## Crystals of space group C222, calculated band gaps

This table holds calculated band gaps for 10 crystals of space group C222. The method is PBEsol, and the program is CP2K. The structures used here were relaxed with r2SCAN in advance. The mean atomic mass is derived from the formula alone.

| crystal | band gap (eV) | mean atomic mass (u) |
|---|---|---|
| Si2CO6 | 5.892 | 18 |
| TiSi2O6 | 4.123 | 22 |
| Si2SnO6 | 3.387 | 30 |
| ZrHf2TiO8 | 2.918 | 52 |
| HfSn3O8 | 2.378 | 55 |
| Ti2Si3Ge | 0.000 | 42 |
| Ta2NbAl6 | 0.000 | 69 |
| HfNb2Si6 | 0.000 | 59 |
| In8AuSb | 0.000 | 124 |
| HfVW2O8 | 0.000 | 60 |

The 6 crystals that contain oxygen have a mean band gap of 3.116 eV. The others average 0.000 eV. The band gap is mostly smaller where the mean atomic mass is higher. Compare HfSn3O8 with Ti2Si3Ge. With 55 u, HfSn3O8 has the higher mean atomic mass (against 42 u), yet its band gap of 2.378 eV is larger than the 0.000 eV of Ti2Si3Ge.